Calculated mean nearest-neighbour distance and formation energy for crystals that contain tellurium

This table holds mean nearest-neighbour distance and formation energy for 16 crystals that contain tellurium. The values come from PBE+D3(BJ) calculations in the unnamed code. No calculation enters the mean atomic mass, which follows from the formula.

\begin{tabular}{lrrrr}
\hline
crystal & structure & mean nearest-neighbour distance (Å) & formation energy (eV/atom) & mean atomic mass (u) \\
\hline
Sb2As2Te3SeS2 & P-1 & 2.637 & -0.1303 & 91.93 \\
ReTe2 & Pnma & 2.680 & 0.0433 & 147.14 \\
Nb2W2Te3S5 & Cm & 2.504 & -0.7511 & 91.38 \\
Sc2Bi2Te3Se3 & Cm & 2.801 & -0.7491 & 112.76 \\
TaGaTe4 & P2/m & 2.780 & -0.1855 & 126.85 \\
Sn4TeSeS6 & Pm & 2.626 & -0.4414 & 72.81 \\
Bi3Sb3Te5Se4 & Cm & 2.962 & -0.2560 & 129.74 \\
Bi2Sb4Te9 & C2/m & 3.039 & -0.1603 & 136.89 \\
SnTe5 & Cmcm & 3.047 & 0.0516 & 126.12 \\
ScSbTe3 & P3m1 & 2.834 & -0.4531 & 109.90 \\
Si2SnTe8C & P3m1 & 2.435 & 0.7295 & 100.64 \\
Mo2TeS3 & P3m1 & 2.459 & -0.7814 & 69.28 \\
Hf4TeSeS6 & Pm & 2.571 & -1.5237 & 92.74 \\
Nb2Te3Se & P3m1 & 2.725 & -0.5241 & 107.93 \\
In6TeSe3S2 & Cm & 2.627 & -0.4794 & 93.13 \\
Ga3Te2Se & Cm & 2.521 & -0.3814 & 90.56 \\
\hline
\end{tabular}

The mean atomic mass tends to be higher where the mean nearest-neighbour distance is larger. Sn4TeSeS6 runs against this: its mean nearest-neighbour distance is larger than that of Si2SnTe8C (2.626 Å against 2.435 Å), but its mean atomic mass is lower (72.81 u against 100.64 u). The tendency also fails for SnTe5 and ReTe2. Although the mean nearest-neighbour distance of SnTe5 is larger (3.047 Å against 2.680 Å), its mean atomic mass is lower (126.12 u against 147.14 u for ReTe2). Si2SnTe8C (2.435 Å) and Mo2TeS3 (2.459 Å) nearly match in mean nearest-neighbour distance. In mean atomic mass they differ clearly, 100.64 u against 69.28 u. The mean nearest-neighbour distance ranges from 2.435 Å for Si2SnTe8C to 3.047 Å for SnTe5.

These results do not establish that each crystal can be made, and some of them exist only on paper.